**Crystals that contain sulfur: band gaps**

For 7 crystals that contain sulfur we computed the band gaps at the RPBE+D3(BJ) level in PySCF. The results are given in the following table. All calculations start from structures relaxed with PBE+D3(BJ). We list the mean atomic mass for reference. It is taken from the formula rather than computed. Band gaps calculated with RPBE+D3(BJ) are usually smaller than measured ones.

\begin{tabular}{lrrr}
\hline
crystal & structure & mean atomic mass (u) & band gap (eV) \\
\hline
BiSb3Te4S2 & R3m & 114.88 & 0.00 \\
Sb3AsTe5S & R3m & 111.03 & 0.32 \\
Sn3Se4S2 & R3 & 81.79 & 0.61 \\
InS & P6\_3/mmc & 73.44 & 0.86 \\
Sb2S3 & C2/m & 67.94 & 0.76 \\
SnS2 & CdI2 type & 60.94 & 1.20 \\
Ga4SeS3 & P3m1 & 56.76 & 1.43 \\
\hline
\end{tabular}

The band gap is largest for Ga4SeS3 (1.43 eV) and smallest for BiSb3Te4S2 (0.00 eV). Crystals with a higher mean atomic mass tend to have a smaller band gap, though not in every case. The trend does not hold for InS and Sb2S3. The mean atomic mass is 73.44 u for InS and 67.94 u for Sb2S3, while the band gap is 0.86 eV for InS, which is larger than the 0.76 eV of Sb2S3. On average, the band gap is 0.36 eV for the 3 crystals that contain antimony and 1.02 eV for all others.